### Calculated effective electron mass and minimum direct gap across crystals of three elements

The table below collects the calculated effective electron mass and minimum direct gap of 10 crystals of three elements, obtained with LDA in FLEUR. All structures had first been relaxed with rVV10.

| crystal | structure | electron mass (mₑ) | minimum direct gap (eV) |
|---|---|---|---|
| Sc2Ge2Te5 | P-3m1 | 0.51 | 0.851 |
| MoTeSe | P6_3mc | 0.58 | 1.130 |
| SnPb2I6 | P-3m1 | 0.31 | 1.784 |
| Sc4GeTe7 | P-3m1 | 0.67 | 0.992 |
| GeBi2Te4 | R-3m | 0.12 | 0.486 |
| GePbO2 | P4/nmm | 0.34 | 1.581 |
| WMoTe4 | P-6m2 | 0.51 | 0.827 |
| HgGe2Br6 | P-3m1 | 0.49 | 1.688 |
| CdSnO2 | P4/nmm | 0.59 | 1.384 |
| Sc2Ge2Se5 | P-3m1 | 0.22 | 0.753 |

Across these crystals, the effective electron mass does not follow the minimum direct gap in any evident way. With 0.67 mₑ, Sc4GeTe7 has the largest effective electron mass in the table, and GeBi2Te4 has the smallest, at 0.12 mₑ.